This table holds the mean nearest-neighbour distance and layer spacing that I calculated for 9 sheets that contain tungsten. The calculations were done with CHGNet 0.3.0+D3(BJ) in the chgnet package.

<table>
<tr><th>crystal</th><th>form</th><th>mean nearest-neighbour distance (Å)</th><th>layer spacing (Å)</th></tr>
<tr><td>WSe2</td><td>2 layers</td><td>2.5398</td><td>6.453</td></tr>
<tr><td>WMoSe4</td><td>2 layers</td><td>2.5334</td><td>6.411</td></tr>
<tr><td>W2SeS3</td><td>2 layers</td><td>2.4292</td><td>6.300</td></tr>
<tr><td>ZnWO4</td><td>2 layers</td><td>1.8814</td><td>6.101</td></tr>
<tr><td>WMo2S6</td><td>2 layers</td><td>2.4056</td><td>6.077</td></tr>
<tr><td>WSeS</td><td>3 layers</td><td>2.4550</td><td>6.208</td></tr>
<tr><td>WTeSe</td><td>parallel, Te over Se</td><td>2.6177</td><td>7.090</td></tr>
<tr><td>W2Se3S</td><td>2 layers</td><td>2.4745</td><td>6.352</td></tr>
<tr><td>WMoS4</td><td>2 layers</td><td>2.4064</td><td>6.113</td></tr>
</table>

Crystals with a larger mean nearest-neighbour distance mostly have a larger layer spacing as well. An exception is WMo2S6: its mean nearest-neighbour distance (2.4056 Å) is larger than that of ZnWO4 (1.8814 Å), yet its layer spacing (6.077 Å) is smaller than that of ZnWO4 (6.101 Å). The largest mean nearest-neighbour distance in the table belongs to WTeSe (2.6177 Å), the smallest to ZnWO4 (1.8814 Å).